The table below lists the substitution energy and maximum gap near the Fermi level of 12 point defects in crystals that contain nitrogen, as calculated with PBEsol in VASP.

| crystal | crystal structure | defect | substitution energy (eV) | max. gap near the Fermi level (eV) |
|---|---|---|---|---|
| Sc3InN4 | Cmmm | Al-doped, cell of 32 atoms | −2.5 | 0.57 |
| AlGaIn2N4 | I-4 | Ti-doped, cell of 32 atoms | −2.1 | 1.25 |
| Mg4HfN4 | P-43m | O-doped, cell of 36 atoms | −1.8 | 2.11 |
| Sn3N4 | P31c | Ge-doped, cell of 28 atoms | −0.7 | 0.35 |
| AlN | P6_3/mmc | O-doped, cell of 48 atoms | 0.3 | 3.15 |
| Ge3Sn3N8 | P-6 | C-doped, cell of 28 atoms | 2.8 | 0.33 |
| YScAl2N4 | P2/m | Mg-doped, cell of 32 atoms | 2.9 | 0.82 |
| Si3Ge3N8 | C2 | Sb-doped, cell of 28 atoms | 3.4 | 1.63 |
| ScInN2 | R-3m | C-doped, cell of 28 atoms | 3.6 | 1.70 |
| Sc2InN3 | Immm | C-doped, +2.4% biaxial strain in the (001) plane, cell of 30 atoms | 3.7 | 0.94 |
| Mg2SiSnN4 | C2 | Ga-doped, cell of 32 atoms | 4.0 | 1.86 |
| Si2GeN4 | P2_1/m | Se-doped, cell of 28 atoms | 4.8 | 1.38 |

Sorting the crystals by maximum gap near the Fermi level gives no recognizable order in the substitution energy. Of the crystals in the table, 3 contain silicon. Their mean substitution energy is 4.1 eV, and that of the others 0.7 eV. Of the crystals listed, Se-doped Si2GeN4 has the highest substitution energy, 4.8 eV, and Al-doped Sc3InN4 the lowest, −2.5 eV.

The defects are neutral, and their energies refer to atoms exchanged with the pure elements.